The table below lists the formation energy, c-axis product of resistivity and mean free path, Drude plasma energy and density of states near the Fermi level of 13 crystals of two elements, all calculated with r2SCAN in the unnamed code.

| crystal | formation energy (eV/atom) | c-axis product of resistivity and mean free path (×10⁻¹⁶ Ω m²) | Drude plasma energy (eV) | DOS within 0.2 eV of the Fermi level (states/eV per atom) |
|---|---|---|---|---|
| AlCu3 (P4/mmm) | -0.1884 | 7.364 | 8.9 | 0.290 |
| Ru2Mo (I4/mmm) | 0.1164 | 5.262 | 7.8 | 1.231 |
| CuRu (WC type) | 0.3362 | 6.280 | 7.4 | 1.180 |
| AgPt (WC type) | -0.0660 | 13.924 | 7.2 | 0.382 |
| NbW4 (R-3m) | -0.0544 | 9.136 | 7.0 | 0.370 |
| AuRu (WC type) | 0.5512 | 4.494 | 6.5 | 1.485 |
| Pt3Re (I4/mmm) | -0.0449 | 16.028 | 6.0 | 0.628 |
| Na2Li (I4/mcm) | 0.0503 | 12.498 | 5.8 | 0.473 |
| SrGe2 (P6/mmm) | -0.4807 | 30.066 | 5.3 | 0.424 |
| TiCu2 (P6/mmm) | -0.1114 | 6.298 | 5.2 | 0.652 |
| Al3Os2 (I4/mmm) | -0.5615 | 39.271 | 4.4 | 0.332 |
| Ti3Cu2 (I4/mmm) | -0.0809 | 15.987 | 3.8 | 1.042 |
| V2C (CdI2 type) | -0.6016 | 20.093 | 2.7 | 0.402 |

AuRu stands out with the highest density of states near the Fermi level, 1.485 states/eV per atom, whereas the lowest value, 0.290 states/eV per atom, is found for AlCu3. As a rule, though not in every case, the crystals with a higher density of states near the Fermi level are also those with a higher formation energy. A counterexample is SrGe2, whose density of states near the Fermi level (0.424 states/eV per atom) is higher than that of NbW4 (0.370 states/eV per atom) but whose formation energy (-0.4807 eV/atom) is lower than the value for NbW4 (-0.0544 eV/atom). The mean density of states near the Fermi level is 1.299 states/eV per atom among the 3 crystals that contain ruthenium and 0.499 states/eV per atom among those that do not.